## Formation energy and density computed for a set of crystals of space group Fmmm

The formation energy and density of 13 crystals of space group Fmmm were computed at the r2SCAN level with GPAW 26.7.0. The table below collects the results.

| crystal | formation energy (eV/atom) | density (g/cm³) |
|---|---|---|
| In2TeSe | -0.4583 | 5.88 |
| HfTi7Si8 | -0.5142 | 5.15 |
| In2TeS | -0.4546 | 5.41 |
| Sc2PCl | -1.3445 | 3.20 |
| Ti4Si3Ge | -0.5047 | 4.88 |
| Cs2Pt3Se4 | -0.8456 | 7.22 |
| Cs2Pd3Se4 | -0.8644 | 5.63 |
| Cs2PdPt2Se4 | -0.8557 | 6.69 |
| GaInTeS | -0.3386 | 5.19 |
| Ga2TeS | -0.3695 | 4.91 |
| GaInTeSe | -0.4623 | 5.68 |
| Cs2Pd2PtSe4 | -0.8617 | 6.17 |
| Al2TeS | -0.3921 | 3.45 |

The highest density was found for Cs2Pt3Se4, at 7.22 g/cm³. The lowest density belonged to Sc2PCl, at 3.20 g/cm³. No clear relation between density and formation energy was seen in this table. The mean density was 6.69 g/cm³ for the 3 crystals that contain platinum, and 4.94 g/cm³ for the rest.